## Numerical results for films with (100) faces: surface energy and mean nearest-neighbour distance

This table contains 12 films with (100) faces. For each, the surface energy and mean nearest-neighbour distance were calculated with SevenNet-l3i5 in SevenNet.

| crystal | crystal structure | film | surface energy (J/m²) | mean nearest-neighbour distance (Å) |
|---|---|---|---|---|
| PdPtSiGe(100) | Pmn2_1 | 5.4 Å | 1.08 | 2.452 |
| NiCu2(100) | C2/m | 11.4 Å | 2.00 | 2.456 |
| NbAs2(100) | C2/m | 12.2 Å | 1.29 | 2.645 |
| HfNi2Si2(100) | I4/mmm | 3.7 Å | 1.63 | 2.354 |
| SiO2(100) | I4_1/amd | 7.1 Å | 0.97 | 1.708 |
| MgZnF4(100) | P-42_1m | 7.1 Å | 0.53 | 1.981 |
| TiFeSb4(100) | I422 | 13.3 Å | 0.18 | 2.628 |
| ZrTiO4(100) | C2/m | 5.1 Å | 1.01 | 1.979 |
| AlGaTeO6(100) | P-42_1m | 6.9 Å | 1.10 | 1.893 |
| Al2Ga(100) | C2/m | 21.1 Å | 0.41 | 2.811 |
| WSiGe(100) | I4mm | 9.8 Å | 2.18 | 2.539 |
| TiMo(100) | Cmmm | 9.5 Å | 2.13 | 2.654 |

In this set, the surface energy does not follow the mean nearest-neighbour distance in any clear way.